# Crystals of three elements: density and mean nearest-neighbour distance

Here we have calculated the density and mean nearest-neighbour distance for 9 crystals of three elements, using MACE-MPA-0 as the method and MACE as the program, and collected the results in a table. One column needs no calculation at all: the mean atomic mass comes straight from the formula of each crystal.

```json
[
  {"crystal": "Hf5C2N3 (I4/mmm)", "mean atomic mass (u)": 95.85, "density (g/cm³)": 13.3, "mean nearest-neighbour distance (Å)": 2.255},
  {"crystal": "Co6NiPt (P-6m2)", "mean atomic mass (u)": 75.92, "density (g/cm³)": 10.9, "mean nearest-neighbour distance (Å)": 2.488},
  {"crystal": "Lu3ScS4 (Pm-3m)", "mean atomic mass (u)": 87.26, "density (g/cm³)": 7.5, "mean nearest-neighbour distance (Å)": 2.680},
  {"crystal": "La4Y2O9 (C2/m)", "mean atomic mass (u)": 58.50, "density (g/cm³)": 6.2, "mean nearest-neighbour distance (Å)": 2.340},
  {"crystal": "Ni2SiO4 (spinel)", "mean atomic mass (u)": 29.92, "density (g/cm³)": 5.2, "mean nearest-neighbour distance (Å)": 1.792},
  {"crystal": "Sr3CrN3 (P6_3/m)", "mean atomic mass (u)": 50.98, "density (g/cm³)": 4.3, "mean nearest-neighbour distance (Å)": 2.122},
  {"crystal": "Si6GeC (Cm)", "mean atomic mass (u)": 31.64, "density (g/cm³)": 2.9, "mean nearest-neighbour distance (Å)": 2.159},
  {"crystal": "Li8TiO6 (R-3)", "mean atomic mass (u)": 13.29, "density (g/cm³)": 2.6, "mean nearest-neighbour distance (Å)": 1.954},
  {"crystal": "K6Si2O7 (P2_1/c)", "mean atomic mass (u)": 26.85, "density (g/cm³)": 2.5, "mean nearest-neighbour distance (Å)": 2.081}
]
```

There is a clear trend between the mean atomic mass and the mean nearest-neighbour distance. On the whole, the crystals with a higher mean atomic mass also show a larger mean nearest-neighbour distance. Not every pair follows the trend, however. Hf5C2N3 has a higher mean atomic mass than Co6NiPt, with 95.85 u compared with 75.92 u, but its mean nearest-neighbour distance of 2.255 Å is smaller than the 2.488 Å of Co6NiPt. Reading down the column, we find that the mean nearest-neighbour distance is largest for Lu3ScS4, at 2.680 Å, and smallest for Ni2SiO4, at 1.792 Å.